The table lists 9 crystals of two elements with their elastic constant C44 and formation energy, calculated with LDA in SIESTA.

| crystal | structure | C44 (GPa) | formation energy (eV/atom) |
|---|---|---|---|
| PdPt3 | Cu3Au type | 107.5 | −0.03 |
| AlSb | wurtzite | 23.9 | −0.16 |
| Ni3Sn | Cu3Au type | 122.0 | −0.18 |
| InAs | wurtzite | 22.7 | −0.22 |
| InTe | I4/mcm | 18.3 | −0.26 |
| PtSe2 | CdI2 type | 43.3 | −0.37 |
| Bi2Se3 | R-3m | 40.3 | −0.42 |
| SiS2 | I-42d | 45.6 | −0.87 |
| WO2 | rutile | 160.3 | −2.34 |

In this set, the formation energy and the elastic constant C44 appear unrelated. Of all entries, the elastic constant C44 is highest for WO2, at 160.3 GPa, and lowest for InTe, at 18.3 GPa.